The table below covers 9 films that contain oxygen. Its columns give the surface energy and mean nearest-neighbour distance. None of these values was measured. They come from MACE-MPA-0 calculations in MACE 0.3.16.

| crystal | crystal structure | film | surface energy (J/m²) | mean nearest-neighbour distance (Å) |
|---|---|---|---|---|
| SnCO4(100) | I-4 | 4.8 Å | 0.46 | 1.5158 |
| Mg2ZnCdO4(110) | P4mm | 11.0 Å | 0.50 | 2.0985 |
| Ga2CO(11-20) | R3m | 6.6 Å | 0.84 | 1.9272 |
| La2AlFeO6(11-20) | R-3 | 5.5 Å | 0.86 | 1.9764 |
| ScZnInO4(11-20) | R3m | 5.2 Å | 1.05 | 1.9955 |
| HfSnO4(110) | I4_1md | 7.2 Å | 1.10 | 2.0278 |
| AlAuO2(11-20) | R-3m | 7.2 Å | 1.17 | 1.9203 |
| Al2O3(0001) | R-3c | 6.6 Å | 1.45 | 1.7898 |
| SiO2(100) | P4_12_12 | 12.7 Å | 1.79 | 1.5940 |

In this table, the mean nearest-neighbour distance and the surface energy show no clear relation. The surface energy spans a range from 0.46 J/m² for SnCO4(100) to 1.79 J/m² for SiO2(100).